For each of 11 crystals of four elements, the volume per atom and shear modulus were calculated with PET-OMat-S using UPET and are given in the table below.

<table>
<tr><th>crystal</th><th>volume per atom (Å³)</th><th>shear modulus (GPa)</th></tr>
<tr><td>Ba2Mg3Hf2Co2 (P2/m)</td><td>25.10</td><td>19.77</td></tr>
<tr><td>AlCuSiSe4 (I-4)</td><td>23.26</td><td>27.36</td></tr>
<tr><td>Mg2ZnCdSe4 (P3m1)</td><td>26.85</td><td>17.34</td></tr>
<tr><td>TiCoRuW (P4mm)</td><td>14.02</td><td>81.79</td></tr>
<tr><td>NaLiTaO2 (P3m1)</td><td>12.77</td><td>33.45</td></tr>
<tr><td>Mn2AlCo4Ge (P4/nmm)</td><td>11.65</td><td>102.27</td></tr>
<tr><td>Co2Ag2Si3Ge (Pm)</td><td>14.67</td><td>39.83</td></tr>
<tr><td>ZrTiSiGe (P2_1)</td><td>17.00</td><td>74.57</td></tr>
<tr><td>Mn2AlAgO4 (I-42m)</td><td>13.53</td><td>29.66</td></tr>
<tr><td>SnPb2SeS2 (I4/mmm)</td><td>27.32</td><td>23.19</td></tr>
<tr><td>CoNi2WSi8 (P4mm)</td><td>13.75</td><td>73.21</td></tr>
</table>

Most crystals with a larger volume per atom show a lower shear modulus. One exception is ZrTiSiGe against Mn2AlAgO4: ZrTiSiGe has the larger volume per atom (17.00 Å³ against 13.53 Å³), yet its shear modulus is higher (74.57 GPa against 29.66 GPa). The comparison of TiCoRuW with NaLiTaO2 gives another exception. The values of volume per atom are 14.02 Å³ for TiCoRuW and 12.77 Å³ for NaLiTaO2, and those of shear modulus are 81.79 GPa and 33.45 GPa. The volume per atom of TiCoRuW is thus larger, while its shear modulus is higher. Mean volume per atom: 25.81 Å³ for the 3 crystals that contain selenium, 15.31 Å³ for the rest.